# Crystals of four elements compared by band gap, effective electron mass and effective hole mass

Using PBE in FLEUR, we obtained the band gap, effective electron mass and effective hole mass of 13 crystals of four elements. The table shows them. Structural relaxation was done separately, with LDA. Unlike the other columns, the mean atomic mass needs no calculation. The formula gives it.

\begin{tabular}{lrrrrr}
\hline
crystal & structure & mean atomic mass (u) & band gap (eV) & electron mass (mₑ) & hole mass (mₑ) \\
\hline
Hf2AgIrSn2 & R3m & 149 & 0.8 & 0.433 & 0.416 \\
ZnCdHgTe3 & Imm2 & 127 & 0.4 & 0.038 & 0.092 \\
CsPbBr2Cl & P4/mmm & 107 & 1.4 & 0.185 & 0.132 \\
CsPbBrCl2 & P4/mmm & 98 & 1.4 & 0.188 & 0.145 \\
Cs2TlBiF6 & Fm-3m & 79 & 2.5 & 0.428 & 0.335 \\
Cs2InBiF6 & Fm-3m & 70 & 1.5 & 0.374 & 0.265 \\
Cs2AgBiF6 & Fm-3m & 70 & 2.6 & 0.743 & 0.754 \\
Cs2RbBiF6 & Fm-3m & 67 & 4.7 & 0.960 & 1.303 \\
Rb2LiBiCl6 & P4/mmm & 60 & 1.5 & 0.206 & 0.217 \\
Zr2GeSnO8 & Immm & 42 & 2.0 & 0.386 & 1.663 \\
AlGa2InO6 & R3 & 38 & 3.0 & 0.273 & 1.650 \\
Sc2AlInN4 & Pmmm & 36 & 0.8 & 0.278 & 0.394 \\
MgZnGe2O6 & R3 & 33 & 3.3 & 0.296 & 2.130 \\
\hline
\end{tabular}

The band gap largely follows the effective hole mass. Crystals with a larger effective hole mass mostly show a larger band gap. An exception is Hf2AgIrSn2. Its effective hole mass of 0.416 mₑ is larger than the 0.217 mₑ of Rb2LiBiCl6. Its band gap of 0.8 eV is smaller than the 1.5 eV of Rb2LiBiCl6.

For the 3 crystals that contain oxygen, the effective hole mass averages 1.814 mₑ. The remaining crystals average 0.405 mₑ. MgZnGe2O6 has the largest effective hole mass, 2.130 mₑ. ZnCdHgTe3 has the smallest effective hole mass, 0.092 mₑ.